Ionisation energy, surface energy and band gap of films with (001) faces

The table lists 8 films with (001) faces. For each one it gives the ionisation energy, surface energy and band gap. All values were calculated with PBE in Quantum ESPRESSO.

```
crystal       crystal structure    film  ionisation energy (eV)  surface energy (J/m²)  band gap (eV)
HfGeO4(001)              I4_1/a   5.3 Å                    7.38                   0.87            3.2
MgWO4(001)                 P2/c   5.0 Å                    7.77                   0.69            4.4
HfSnO4(001)                P2/c  10.6 Å                    5.93                   1.19            2.1
NaBr(001)             rock salt  12.1 Å                    6.42                   0.12            4.2
LaNbO4(001)              I4_1/a  14.7 Å                    6.92                   0.62            4.0
MgO(001)                  Pm-3n   9.4 Å                    4.40                   2.15            0.7
Mg4ZnO5(001)               Immm  22.6 Å                    4.64                   2.12            1.9
TiO2(001)                  Pnma   9.1 Å                    6.57                   0.74            2.5
```

Of all crystals in the table, MgWO4(001) has the largest band gap (4.4 eV). MgO(001) has the smallest band gap (0.7 eV). Compare the surface energy and band gap columns. Mostly, where the surface energy is higher, the band gap is smaller. The trend is not strict. For HfGeO4(001) the surface energy is 0.87 J/m², for TiO2(001) it is 0.74 J/m². So HfGeO4(001) has the higher surface energy. But the band gap of HfGeO4(001) (3.2 eV) is larger than that of TiO2(001) (2.5 eV).